Calculations with MACE-MPA-0+D3(BJ) in MACE 0.3.16 provide the bulk modulus, shear modulus and Debye temperature of the 14 crystals of space group Immm shown in the table below.

| crystal | bulk modulus (GPa) | shear modulus (GPa) | elastic Debye temperature (K) |
|---|---|---|---|
| Mg2SnTe3 | 46.0 | 26.23 | 238.32 |
| Li2AgCl3 | 41.8 | 17.60 | 285.28 |
| Mg2SnSe3 | 61.3 | 29.96 | 288.86 |
| Ba3SrO8 | 86.0 | 32.02 | 323.62 |
| Mg6SiSn2 | 54.9 | 25.65 | 326.81 |
| SrCa2O3 | 88.2 | 37.28 | 416.89 |
| LuTaO4 | 191.8 | 82.65 | 429.53 |
| Mg6SiGe2 | 58.5 | 36.84 | 432.49 |
| SrZn2O3 | 127.0 | 60.42 | 458.47 |
| SiSn3O8 | 201.0 | 89.09 | 558.05 |
| YSc2In2N5 | 183.6 | 119.71 | 616.29 |
| YSc2N3 | 185.0 | 147.83 | 776.27 |
| Si2GeSnO8 | 246.2 | 141.96 | 794.57 |
| Si3SnO8 | 262.0 | 154.11 | 875.75 |

The bulk modulus ranges from 41.8 GPa for Li2AgCl3 to 262.0 GPa for Si3SnO8. In general, the bulk modulus increases with the shear modulus, although the correspondence is not strict. YSc2In2N5 departs from this trend. Its shear modulus is higher than that of LuTaO4 (119.71 GPa against 82.65 GPa), yet its bulk modulus is lower (183.6 GPa against 191.8 GPa). Of the crystals in the table, 4 contain magnesium. Their mean bulk modulus is 55.2 GPa, while that of the remaining crystals is 161.3 GPa.